# A table of maximum atomic spin moments for crystals of three elements

The maximum atomic spin moments given below for 10 crystals of three elements come from calculations with r2SCAN in VASP 6.6.1. Each structure was first relaxed with PBEsol, and these calculations started from the result. The column of mean atomic masses is derived from the formulas, not from the calculations.

| crystal | max. spin moment of an atom (μB) | mean atomic mass (u) |
|---|---|---|
| CoNiRu (I4mm) | 1.805 | 72.90 |
| Co5CuAg2 (P3m1) | 1.969 | 71.74 |
| Fe2PdPt (Pmm2) | 3.265 | 103.30 |
| Mn2CoNi (P2/m) | 3.032 | 56.88 |
| HfMn6Sn6 (P6/mmm) | 2.639 | 93.88 |
| KVO2 (C2/m) | 1.755 | 30.51 |
| Y2Fe17C3 (R-3m) | 2.818 | 52.87 |
| CeHgSn (P6_3mc) | 1.130 | 153.14 |
| CaMg9Fe2 (P6/mmm) | 2.870 | 30.88 |
| MgNi2O3 (P-3m1) | 1.666 | 31.61 |

We see no clear connection between the mean atomic mass and the maximum atomic spin moment among these crystals. The 3 crystals that contain iron have a mean maximum atomic spin moment of 2.984 μB, compared with 1.999 μB for the others.